For 12 crystals that contain oxygen, the density of states near the Fermi level and maximum atomic spin moment were calculated with PW91. The calculations were performed with FLEUR, and the results are collected in the table. Prior to these calculations, all structures had been relaxed with PBEsol. The mean atomic mass is given for reference and is derived from the chemical formula alone.

| crystal | mean atomic mass (u) | DOS within 0.2 eV of the Fermi level (states/eV per atom) | max. spin moment of an atom (μB) |
|---|---|---|---|
| NbRuO4 (Cmmm) | 43.00 | 0.676 | 0.20 |
| Nd2CuO4 (I4/mmm) | 59.43 | 0.764 | 2.84 |
| LaCoO3 (cubic perovskite) | 49.17 | 0.767 | 1.20 |
| MoO2 (rutile) | 42.65 | 0.395 | 1.35 |
| Sr2ZrOsO6 (P4/mmm) | 55.27 | 0.331 | 0.06 |
| SrRuO3 (cubic perovskite) | 47.34 | 0.471 | 1.10 |
| VO2 (P4_2/mnm) | 27.65 | 0.484 | 0.92 |
| Fe2SeO (R-3m) | 51.66 | 0.851 | 2.91 |
| BiFeO3 (cubic perovskite) | 62.56 | 0.542 | 2.38 |
| Nd2AlGaO6 (R-3) | 48.12 | 3.073 | 3.00 |
| TiFe2BiO6 (R3) | 46.45 | 0.730 | 3.48 |
| Eu2CuO4 (I4/mmm) | 61.64 | 1.026 | 6.08 |

The maximum atomic spin moment is largest for Eu2CuO4 (6.08 μB) and smallest for Sr2ZrOsO6 (0.06 μB). In general, a higher density of states near the Fermi level is accompanied by a larger maximum atomic spin moment. Counter to this tendency, the maximum atomic spin moment of NbRuO4 (0.20 μB) is smaller than that of MoO2 (1.35 μB), even though the density of states near the Fermi level of NbRuO4 is higher (0.676 states/eV per atom vs 0.395 states/eV per atom). A further exception is found for LaCoO3 and BiFeO3: LaCoO3 has the higher density of states near the Fermi level of the two (0.767 states/eV per atom against 0.542 states/eV per atom), yet its maximum atomic spin moment (1.20 μB) is smaller than that of BiFeO3 (2.38 μB). It should be kept in mind that these calculations give no indication of whether all of the crystals can be prepared. Some of them exist only on paper.